The table below lists the Young's modulus and minimum optical phonon frequency of 19 crystals of four elements, all calculated with MACE-MPA-0 in MACE 0.3.16.

```
crystal      structure  Young's modulus (GPa)  min. optical phonon at Γ (cm⁻¹)
LuAl2BiO6        Fm-3m                 304.94                             −286
TaPb2BiO6         Pmna                 108.95                             −181
LuScAl2O6       P2_1/c                 173.43                             −117
Cd2Sn4Se3S3       P2/m                  49.24                              −47
Zn5CdTeS5         P3m1                  54.27                               22
LiAgCO3             Pm                  28.16                               25
Na6SbAsO8          P23                  38.30                               27
TiZnAg2O4        P-3m1                 101.32                               41
K2FeCoSe4           C2                  19.12                               43
CdCu2SiO4        P-3m1                  84.05                               49
CrW2As2C          Amm2                 130.08                               53
Y2CrCoO6         P-6m2                 140.70                               56
Hf2Ta3WC6           Cm                 548.78                               60
ZrTaNbO6          P3m1                 206.33                               64
RbYMg4As4         P2/m                  75.63                               72
Co2Ni2SiGe       P-6m2                 165.65                               89
Co3PdSi2Ge2         Pm                 187.71                              115
CaLu2CrO6          R-3                 138.65                              123
NaLiFe2P2         P4mm                  88.23                              167
```

Sorting by Young's modulus does not bring the minimum optical phonon frequency into any recognisable order here. A minus sign on a phonon frequency in this table marks it as imaginary, and a structure with such a frequency is not stable in this form. These results do not establish that each crystal can be made. Some have only ever been proposed on paper.